### Point defects in crystals that contain phosphorus: calculated change in volume per atom and distance to the site's neighbours

Listed below are 9 point defects in crystals that contain phosphorus with their change in volume per atom and distance to the site's neighbours, all calculated with PET-OMat-S in UPET.

```
crystal     crystal structure                      defect  change in volume (%)  mean distance to neighbours (Å)
Cs2Na2PBr                P4mm                      25% Pb                25.684                           2.7241
Li5TiP3                  C2/c  Bi-doped, cell of 36 atoms                 4.349                           2.7383
Al4AsP3                  Amm2                    6.25% Pb                 1.929                           2.6578
GaP                  wurtzite                    6.25% Se                 1.774                           2.6238
CdP2                   I4_122  Ge-doped, cell of 24 atoms                 1.049                           2.3736
AlBPN                    Pmm2                       25% C                 0.846                           1.6816
Ga3In3As5P               Pmm2  Sn-doped, cell of 24 atoms                 0.833                           2.6314
Al3AsP2                  Imm2  Zn-doped, cell of 30 atoms                 0.161                           2.4242
AlGa3PN3                   Cm                    16.7% Zn                -1.598                           2.1424
```

Crystals with a larger distance to the site's neighbours mostly have a larger change in volume per atom as well, though not without exceptions. Consider Sn-doped Ga3In3As5P and Ge-doped CdP2. Although the distance to the site's neighbours of Sn-doped Ga3In3As5P is larger (2.6314 Å against 2.3736 Å), its change in volume per atom is smaller: 0.833 % against 1.049 %. Among all entries, Bi-doped Li5TiP3 shows the largest distance to the site's neighbours (2.7383 Å) and AlBPN with 25% C the smallest (1.6816 Å). For Cs2Na2PBr with 25% Pb and Bi-doped Li5TiP3, the distance to the site's neighbours hardly differs (2.7241 Å against 2.7383 Å), while the change in volume per atom does (25.684 % against 4.349 %).